# Calculated minimum direct gap, effective electron mass and volume per atom of crystals that contain gallium

Below, 9 crystals that contain gallium are listed together with their minimum direct gap, effective electron mass and volume per atom, which were obtained from PBEsol calculations in VASP.

```json
[
  {"crystal": "Sc2AlGa3PN5 (P3)", "minimum direct gap (eV)": 2.28, "electron mass (mₑ)": 0.4, "volume per atom (Å³)": 13.251},
  {"crystal": "ScGa2Cu3O6 (C2/m)", "minimum direct gap (eV)": 1.46, "electron mass (mₑ)": 0.6, "volume per atom (Å³)": 11.498},
  {"crystal": "GaAlN2 (Pca2_1)", "minimum direct gap (eV)": 2.99, "electron mass (mₑ)": 0.3, "volume per atom (Å³)": 10.907},
  {"crystal": "LiGaSiO4 (C2/m)", "minimum direct gap (eV)": 3.54, "electron mass (mₑ)": 0.4, "volume per atom (Å³)": 9.454},
  {"crystal": "TaGaPt (half-Heusler)", "minimum direct gap (eV)": 0.99, "electron mass (mₑ)": 0.2, "volume per atom (Å³)": 17.934},
  {"crystal": "Al3Ga2Sb4As (Imm2)", "minimum direct gap (eV)": 0.46, "electron mass (mₑ)": 0.1, "volume per atom (Å³)": 27.677},
  {"crystal": "Sr2GaSbO6 (P4/mbm)", "minimum direct gap (eV)": 0.83, "electron mass (mₑ)": 0.3, "volume per atom (Å³)": 12.280},
  {"crystal": "Sc3Al2GaN6 (Amm2)", "minimum direct gap (eV)": 1.73, "electron mass (mₑ)": 0.6, "volume per atom (Å³)": 11.742},
  {"crystal": "ScGa2InN4 (Pm)", "minimum direct gap (eV)": 1.31, "electron mass (mₑ)": 0.2, "volume per atom (Å³)": 12.993}
]
```

A tendency is seen for the volume per atom to fall as the minimum direct gap rises: a larger minimum direct gap mostly goes with a smaller volume per atom. Against the trend, a larger minimum direct gap is found for Sc2AlGa3PN5 than for ScGa2Cu3O6 (2.28 eV and 1.46 eV), whereas the volume per atom of Sc2AlGa3PN5 is larger: 13.251 Å³, compared with 11.498 Å³. The smallest minimum direct gap was calculated for Al3Ga2Sb4As and the largest for LiGaSiO4, with values of 0.46 eV and 3.54 eV respectively.